Calculated density, lattice parameter c and band gap of crystals of space group I-4 that contain tellurium

The table below lists the density, lattice parameter c and band gap of 8 crystals of space group I-4 that contain tellurium, all calculated with AM05 in SIESTA 5.4.2.

```
crystal     density (g/cm³)   c (Å)  band gap (eV)
Al2InAgTe4              5.3   9.098           0.00
CaIn2Te4                5.2   9.224           1.26
NaAl2AgTe4              4.4  11.737           1.58
NaGa2AgTe4              5.0  11.903           0.75
GaCuBTe4                6.0  11.960           0.00
LiAl2AgTe4              4.6  11.987           1.89
Al2CuAgTe4              5.2  12.144           1.20
MgIn2Te4                5.2  12.516           1.16
```

At one end of the range lies GaCuBTe4, with a density of 6.0 g/cm³. At the other lies NaAl2AgTe4, with 4.4 g/cm³. A tendency can be seen for the density to be lower in crystals whose band gap is larger. Against this trend, CaIn2Te4 has a larger band gap than NaGa2AgTe4 (1.26 eV and 0.75 eV), but a density that is higher, 5.2 g/cm³ as opposed to 5.0 g/cm³. Averaged over the 5 crystals that contain silver, the density is 4.9 g/cm³. For the remaining crystals the mean is 5.5 g/cm³.

It should be kept in mind that such calculations say nothing about whether every one of these crystals can be made. Some exist only on paper.